# Calculated band gaps of crystals of space group P-3m1 that contain oxygen

I used VASP with TPSS to calculate the band gaps of 6 crystals of space group P-3m1 that contain oxygen. The table collects the results. For the structures I relied on a prior relaxation with PBE. The mean atomic mass in the table is not a calculated result. It follows from the formula.

```
crystal     band gap (eV)  mean atomic mass (u)
AlAu2PbO4            0.00                 86.51
La2O3                3.98                 65.16
ScIn3O6              1.17                 48.54
Na3Ta2NbO9           2.06                 44.52
ScGa3O6              2.26                 35.01
ScAl3O6              4.20                 22.19
```

Crystals with a larger band gap mostly have a lower mean atomic mass. I note La2O3 and Na3Ta2NbO9 as one departure from the rule. The band gap of La2O3 (3.98 eV) is larger than that of Na3Ta2NbO9 (2.06 eV), and still its mean atomic mass, 65.16 u, is higher than 44.52 u. One element changes down its group in ScAl3O6 4.20 eV, ScGa3O6 2.26 eV, ScIn3O6 1.17 eV, and each time the band gap goes down.